## Calculated values: defect formation energy and gap between filled and empty levels of tin vacancies

We calculated the defect formation energy and gap between filled and empty levels of 11 tin vacancies with PBE+D3(BJ) in GPAW 26.7.0. The table collects the results.

| crystal | crystal structure | defect | defect formation energy (eV) | gap between filled and empty levels (eV) |
|---|---|---|---|---|
| ZnSn3O4 | Pmm2 | Sn vacancy (site 1 of 2), cell of 31 atoms | 2.147 | 0.0 |
| HfSn3S8 | Cm | Sn vacancy (site 2 of 3), cell of 23 atoms | 3.468 | 0.0 |
| ZrHfSn2S8 | P3m1 | Sn vacancy (site 2 of 2), cell of 35 atoms | 3.472 | 0.0 |
| Zr2Sn2Se5S3 | Cm | Sn vacancy (next to 1 S and 5 Se), cell of 23 atoms | 3.756 | 0.0 |
| GeSn2Se6 | C2/m | Sn vacancy, cell of 26 atoms | 2.125 | 0.1 |
| Sn4Se7S | Pm | Sn vacancy (site 1 of 4), cell of 23 atoms | 2.721 | 0.2 |
| ZrSn2S6 | C2/m | Sn vacancy, cell of 26 atoms | 3.130 | 0.5 |
| ZrSnSeS3 | P3m1 | Sn vacancy, cell of 23 atoms | 3.006 | 0.5 |
| Sn3SeS5 | P3m1 | Sn vacancy (site 2 of 3), cell of 35 atoms | 3.562 | 0.7 |
| HfSnS4 | P-3m1 | Sn vacancy, cell of 23 atoms | 3.598 | 0.8 |
| SnS2 | P6_3mc | Sn vacancy, cell of 23 atoms | 1.909 | 0.9 |

Across the table, the gap between filled and empty levels gives no clear indication of the defect formation energy. All defects are neutral. Their energies are given for exchange of atoms with the pure elements.